# Crystals that contain lead: computed minimum direct gaps

The table below lists the minimum direct gaps of 6 crystals that contain lead, calculated with MS2 in VASP 6.6.1. Prior to these calculations, the geometries were relaxed using another method, LDA. The column with the mean atomic mass is derived from the formula, not from the calculated results.

| crystal | minimum direct gap (eV) | mean atomic mass (u) |
|---|---|---|
| Pb2TeSe (R-3m) | 0.419 | 155 |
| CsPbIBr2 (P4/mmm) | 1.168 | 125 |
| RbKPb2O3 (R-3m) | 1.431 | 84 |
| CsPbBr2Cl (P4/mmm) | 1.480 | 107 |
| CsPbBr2F (P4/mmm) | 1.715 | 104 |
| BaHf2PbO6 (P4/mmm) | 3.858 | 80 |

The largest minimum direct gap in the table is found for BaHf2PbO6 (3.858 eV), and the smallest minimum direct gap for Pb2TeSe (0.419 eV). A larger minimum direct gap mostly goes together with a lower mean atomic mass in this table. An exception is found for CsPbBr2Cl and RbKPb2O3: CsPbBr2Cl has the larger minimum direct gap of the two (1.480 eV against 1.431 eV), yet its mean atomic mass is higher (107 u against 84 u).